### Density, formation energy, band gap and mean nearest-neighbour distance for a set of crystals that contain sulfur

The following table gathers 16 crystals that contain sulfur, together with their density, formation energy, band gap and mean nearest-neighbour distance as calculated at the PBEsol level in Quantum ESPRESSO.

| crystal | structure | density (g/cm³) | formation energy (eV/atom) | band gap (eV) | mean nearest-neighbour distance (Å) |
|---|---|---|---|---|---|
| Mn2FeSe2S | P3m1 | 6.263 | -0.251 | 0.00 | 2.42 |
| Cu2HgGeS4 | Ama2 | 5.552 | -0.251 | 0.00 | 2.28 |
| Li2TlCuS2 | P-6m2 | 5.348 | -0.302 | 0.00 | 2.70 |
| Pb4Te2SeS | Pmm2 | 8.231 | -0.435 | 0.19 | 3.03 |
| Cd5Hg2TeS6 | R3m | 5.801 | -0.441 | 0.00 | 2.55 |
| Cd12TeSeS10 | P1 | 5.031 | -0.588 | 0.67 | 2.54 |
| Cd2SeS | I2_12_12_1 | 5.271 | -0.589 | 0.67 | 2.55 |
| Cd2SO | P4/mmm | 6.860 | -0.630 | 0.00 | 2.51 |
| TiMoSeS | P3m1 | 6.992 | -0.842 | 0.00 | 2.46 |
| ZnAlGaS4 | I-4 | 3.387 | -0.891 | 2.82 | 2.28 |
| LiCrS2 | C2/m | 3.424 | -1.043 | 0.79 | 2.42 |
| Ca3GeS | Imma | 2.714 | -1.133 | 0.59 | 2.74 |
| ScInSeS | R3m | 4.907 | -1.254 | 0.00 | 2.73 |
| La2AlGaS6 | P4/mmm | 4.675 | -1.306 | 0.00 | 2.51 |
| BaMg3S4 | Pm-3m | 3.142 | -1.318 | 1.08 | 2.82 |
| HfTiS4 | P2_1/m | 5.412 | -1.423 | 0.50 | 2.47 |

With mean nearest-neighbour distances of 2.46 Å and 2.47 Å, TiMoSeS and HfTiS4 are practically alike in this respect, but their formation energies of -0.842 eV/atom and -1.423 eV/atom are clearly apart. The mean nearest-neighbour distance and the formation energy do not appear to be related in any clear way for these crystals. Calculations of this kind do not show whether all of these crystals can actually be made, and some of them exist only on paper.